**Calculated density of states near the Fermi level and net spin moment per atom for crystals that contain arsenic**

For 7 crystals that contain arsenic, density of states near the Fermi level and net spin moment per atom were calculated with PBE using SIESTA. The results are listed below.

| crystal | DOS within 0.2 eV of the Fermi level (states/eV per atom) | net moment per atom (μB) |
|---|---|---|
| Fe6SnAs (P-6m2) | 0.6 | 1.85 |
| CaCo2As2 (I4/mmm) | 0.6 | 0.27 |
| SrCoNiAs2 (I-4m2) | 0.8 | 0.26 |
| FeReAs (P-62m) | 0.7 | 0.13 |
| MnNiAs2 (P-3m1) | 0.6 | 0.62 |
| SrCo2As2 (I4/mmm) | 0.7 | 0.21 |
| BaNi2AsP (P4mm) | 0.8 | 0.10 |

Values of net spin moment per atom range from 0.10 μB for BaNi2AsP to 1.85 μB for Fe6SnAs. In most pairs of crystals, the one with the higher density of states near the Fermi level has the smaller net spin moment per atom. SrCoNiAs2 and FeReAs do not fit this pattern. Density of states near the Fermi level is higher for SrCoNiAs2 (0.8 states/eV per atom against 0.7 states/eV per atom), while its net spin moment per atom is larger (0.26 μB against 0.13 μB).